**Table of calculated volume per atom and formation energy for crystals that contain germanium**

The table below lists the volume per atom and formation energy of 9 crystals that contain germanium, calculated at the optB88-vdW level with CP2K. The mean atomic mass is not a calculated result but follows directly from the chemical formula.

```
crystal      structure  volume per atom (Å³)  formation energy (eV/atom)  mean atomic mass (u)
Sc2GeSnTe5         R3m                31.673                       −0.77                102.14
GeSnTeSe            Pm                30.625                       −0.28                 99.48
Sc2GeSe4           R3m                25.075                       −1.33                 68.35
Ge2BiSbS5          R3m                24.705                       −0.39                 70.70
GeSb2S4          I-4m2                24.384                       −0.26                 63.48
Si4Ge5Sn            Cm                23.630                        0.07                 59.42
ZrSi5Ge4C2          Pm                17.556                        0.15                 45.52
NbGe2           P6_222                17.006                       −0.23                 79.39
W2Mo2Si5Ge3         Pm                14.618                       −0.03                 76.49
```

The highest formation energy in the table is found for ZrSi5Ge4C2, at 0.15 eV/atom, and the lowest for Sc2GeSe4, at −1.33 eV/atom. A lower formation energy is mostly found in crystals whose volume per atom is larger. For Si4Ge5Sn and NbGe2 the tendency does not hold. With 23.630 Å³, the volume per atom of Si4Ge5Sn is larger than the 17.006 Å³ of NbGe2, yet its formation energy, 0.07 eV/atom, is higher than −0.23 eV/atom. With volumes per atom of 25.075 Å³ and 24.705 Å³, Sc2GeSe4 and Ge2BiSbS5 are nearly alike in this respect, whereas their formation energies, −1.33 eV/atom and −0.39 eV/atom, are clearly not.